In the table, 16 nitrogen interstitials in crystals that contain nitrogen are listed together with their defect formation energy and maximum atomic spin moment, obtained from PBEsol calculations performed in VASP 6.6.1.

```json
[
  {"crystal": "YScN2", "crystal structure": "P3m1", "defect": "N interstitial, cell of 37 atoms", "defect formation energy (eV)": 2.422, "max. spin moment of an atom (μB)": 0.222},
  {"crystal": "ScGaInN3", "crystal structure": "Imm2", "defect": "N interstitial, −2.4% biaxial strain in the (001) plane, cell of 31 atoms", "defect formation energy (eV)": 1.950, "max. spin moment of an atom (μB)": 0.233},
  {"crystal": "HfSi5N8", "crystal structure": "I-4", "defect": "N interstitial, cell of 29 atoms", "defect formation energy (eV)": 2.449, "max. spin moment of an atom (μB)": 0.254},
  {"crystal": "MgGeN2", "crystal structure": "R3m", "defect": "N interstitial, cell of 29 atoms", "defect formation energy (eV)": 2.740, "max. spin moment of an atom (μB)": 0.258},
  {"crystal": "Mg3ZnSi4N8", "crystal structure": "P1", "defect": "N interstitial, cell of 33 atoms", "defect formation energy (eV)": 4.266, "max. spin moment of an atom (μB)": 0.261},
  {"crystal": "SrMg2N2", "crystal structure": "P4mm", "defect": "N interstitial, cell of 31 atoms", "defect formation energy (eV)": 0.565, "max. spin moment of an atom (μB)": 0.263},
  {"crystal": "BN", "crystal structure": "zinc blende", "defect": "N interstitial, cell of 55 atoms", "defect formation energy (eV)": 12.016, "max. spin moment of an atom (μB)": 0.272},
  {"crystal": "GaAlN2", "crystal structure": "C222", "defect": "N interstitial, −1.5% biaxial strain in the (110) plane, cell of 33 atoms", "defect formation energy (eV)": 4.927, "max. spin moment of an atom (μB)": 0.283},
  {"crystal": "GaInN2", "crystal structure": "Cm", "defect": "N interstitial, cell of 37 atoms", "defect formation energy (eV)": 3.179, "max. spin moment of an atom (μB)": 0.286},
  {"crystal": "Mg4HfN4", "crystal structure": "P-43m", "defect": "N interstitial, cell of 37 atoms", "defect formation energy (eV)": 1.616, "max. spin moment of an atom (μB)": 0.300},
  {"crystal": "Li2SnN2", "crystal structure": "P-3m1", "defect": "N interstitial, cell of 31 atoms", "defect formation energy (eV)": 2.743, "max. spin moment of an atom (μB)": 0.305},
  {"crystal": "GaAl3N4", "crystal structure": "P3m1", "defect": "N interstitial, +3% biaxial strain in the (0001) plane, cell of 33 atoms", "defect formation energy (eV)": 4.101, "max. spin moment of an atom (μB)": 0.309},
  {"crystal": "Na3BN2", "crystal structure": "P2_1/c", "defect": "N interstitial, cell of 25 atoms", "defect formation energy (eV)": 2.279, "max. spin moment of an atom (μB)": 0.332},
  {"crystal": "Ga2InN3", "crystal structure": "P3m1", "defect": "N interstitial, cell of 25 atoms", "defect formation energy (eV)": 3.844, "max. spin moment of an atom (μB)": 0.340},
  {"crystal": "Si2GeN4", "crystal structure": "P2_1/m", "defect": "N interstitial, cell of 29 atoms", "defect formation energy (eV)": 4.801, "max. spin moment of an atom (μB)": 0.541},
  {"crystal": "Ca6MnN5", "crystal structure": "P6_3/mcm", "defect": "N interstitial, cell of 25 atoms", "defect formation energy (eV)": -0.481, "max. spin moment of an atom (μB)": 1.519}
]
```

For the crystals listed here, the defect formation energy and the maximum atomic spin moment appear to be unrelated. The defects are neutral, and their energies refer to atoms exchanged with the pure elements.